Point defects in crystals that contain zirconium compared by maximum shift of a host atom and gap between filled and empty levels

r2SCAN+D3(BJ) calculations in the unnamed code gave the maximum shift of a host atom and gap between filled and empty levels listed here for 11 point defects in crystals that contain zirconium.

| crystal | crystal structure | defect | max. shift of a host atom (Å) | gap between filled and empty levels (eV) |
|---|---|---|---|---|
| ZrHf2N4 | Cmcm | Hf-on-Zr antisite, cell of 42 atoms | 0.022 | 0.23 |
| ZrSeS | P3m1 | S-on-Se antisite (site 2 of 3), cell of 36 atoms | 0.027 | 0.56 |
| ZrTiSe2S2 | P3m1 | S-on-Se antisite (next to 3 Ti), cell of 24 atoms | 0.034 | 0.33 |
| Zr3Se4S2 | P-3m1 | Se-on-S antisite, cell of 36 atoms | 0.039 | 0.60 |
| Zr2TiSe4S2 | P3m1 | Se vacancy (site 2 of 4), cell of 35 atoms | 0.043 | 0.00 |
| Zr2Hf3Se7S3 | P3m1 | Se-on-S antisite (site 3 of 3), cell of 45 atoms | 0.051 | 0.56 |
| ZrSnSe2S2 | P3m1 | Sn-on-Se antisite (next to 3 Sn), cell of 24 atoms | 0.122 | 0.00 |
| ZrI2Cl2 | P2/c | Cl vacancy, cell of 29 atoms | 0.263 | 0.53 |
| ZrTiS4 | P-3m1 | S interstitial, cell of 25 atoms | 0.271 | 0.00 |
| Zr2SeS3 | P3m1 | S vacancy (site 3 of 3), cell of 53 atoms | 0.309 | 0.00 |
| ZrSiC2 | R3m | O interstitial, cell of 65 atoms | 0.564 | 1.19 |

The 8 crystals that contain sulfur have a mean gap between filled and empty levels of 0.26 eV, the others one of 0.65 eV. Here gap between filled and empty levels and maximum shift of a host atom vary without a clear connection.